Calculated density of states near the Fermi level and formation energy for crystals that contain nitrogen

The table below lists density of states near the Fermi level and formation energy for 9 crystals that contain nitrogen, all calculated with r2SCAN in the unnamed plane-wave code.

| crystal | structure | DOS within 0.2 eV of the Fermi level (states/eV per atom) | formation energy (eV/atom) |
|---|---|---|---|
| ZrHfTi2N4 | C2/m | 0.4 | -1.8950 |
| Zr3NbN4 | P4/mmm | 0.4 | -1.7319 |
| Ti3CN2 | I4/mmm | 0.3 | -1.6789 |
| ZrTaNb2N4 | P-6m2 | 0.2 | -1.4208 |
| Ta3V2N5 | Amm2 | 0.1 | -1.2885 |
| Hf2InN | P6_3/mmc | 0.3 | -1.1348 |
| Y2CN | R-3m | 0.7 | -1.0175 |
| TaNbRuN3 | Amm2 | 0.3 | -0.6747 |
| CrW3C2N2 | Fmm2 | 0.4 | -0.2801 |

The highest formation energy in the table belongs to CrW3C2N2, at -0.2801 eV/atom, and the lowest to ZrHfTi2N4, at -1.8950 eV/atom. Knowing the density of states near the Fermi level of a crystal here tells you little about its formation energy. For formation energy, the mean is -1.6826 eV/atom across the 3 crystals that contain zirconium and -1.0124 eV/atom across the others.